Using VASP 6.6.1 and r2SCAN, we calculated the maximum atomic spin moment, maximum shift of a host atom and gap between filled and empty levels for 6 point defects in crystals that contain nitrogen, and the table shows the results.

```
crystal     crystal structure                                      defect  max. spin moment of an atom (μB)  max. shift of a host atom (Å)  gap between filled and empty levels (eV)
NaSi2N3                Cmc2_1   N vacancy (3-fold site), cell of 35 atoms                              0.17                           0.20                                     1.149
Si2GeN4                    P1  N vacancy (site 8 of 16), cell of 27 atoms                              0.16                           0.41                                     1.044
AlGaB2N4                 Amm2   N vacancy (next to 2 B), cell of 31 atoms                              0.17                           0.28                                     0.785
Al2Ga3InN6                 Pm  Ga vacancy (site 1 of 3), cell of 23 atoms                              0.55                           0.25                                     0.334
Y3AlN4                  P-43m                Al vacancy, cell of 31 atoms                              0.15                           1.15                                     0.000
Al4InN5                  R-3m            N interstitial, cell of 41 atoms                              0.24                           0.72                                     0.000
```

The Al vacancy in Y3AlN4 has the largest maximum shift of a host atom in the table, at 1.15 Å, and the N vacancy in NaSi2N3 the smallest, at 0.20 Å. Look down the table and a trend appears: crystals whose gap between filled and empty levels is larger usually have a maximum shift of a host atom that is smaller. Not every crystal fits. The N vacancy in Si2GeN4 has a gap between filled and empty levels of 1.044 eV and the Ga vacancy in Al2Ga3InN6 one of 0.334 eV, so the gap between filled and empty levels of the N vacancy in Si2GeN4 is larger. Yet the maximum shift of a host atom of the N vacancy in Si2GeN4 is larger: 0.41 Å against 0.25 Å.